The table lists minimum direct gap, surface energy and electron affinity for 14 films that contain cadmium. All values were calculated with r2SCAN in GPAW.

| crystal | crystal structure | film | minimum direct gap (eV) | surface energy (J/m²) | electron affinity (eV) |
|---|---|---|---|---|---|
| MgZn2CdS4(010) | Cm | 9.8 Å | 2.929 | 0.490 | 3.495 |
| Cd2TeSe(11-20) | P3m1 | 4.5 Å | 2.565 | 0.235 | 3.399 |
| MgCdSeS(11-20) | P3m1 | 10.4 Å | 2.464 | 0.437 | 3.701 |
| ZnCdTe2(100) | Pmn2_1 | 6.8 Å | 2.391 | 0.257 | 3.314 |
| Cd5Se2S3(010) | Cm | 4.2 Å | 2.372 | 0.354 | 3.736 |
| CdSe(11-20) | wurtzite | 6.4 Å | 2.145 | 0.355 | 3.944 |
| Cd3SeS2(110) | Cmc2_1 | 12.6 Å | 1.934 | 0.382 | 4.317 |
| Cd3TeSe2(10-10) | P6_3mc | 3.8 Å | 1.883 | 0.255 | 3.667 |
| CdHgS2(11-20) | R3m | 6.2 Å | 1.630 | 0.390 | 4.299 |
| ZnCdSe2(010) | Pmc2_1 | 21.6 Å | 1.575 | 0.365 | 4.258 |
| CdGeP2(110) | I-42d | 4.0 Å | 1.438 | 0.606 | 4.398 |
| CdCu2GeSe4(100) | I-42m | 14.3 Å | 0.815 | 0.701 | 4.987 |
| CdO(110) | zinc blende | 10.8 Å | 0.638 | 0.900 | 5.196 |
| CdSn2As2(11-20) | R-3m | 6.1 Å | 0.361 | 0.579 | 4.096 |

The electron affinity follows the surface energy in most cases. A higher surface energy tends to mean a larger electron affinity. Compare MgZn2CdS4(010) with CdSe(11-20). MgZn2CdS4(010) has the higher surface energy (0.490 J/m² against 0.355 J/m²), but its electron affinity is smaller (3.495 eV against 3.944 eV). Crystals that contain tellurium number 3. On average their surface energy is 0.249 J/m². For the remaining crystals it is 0.505 J/m².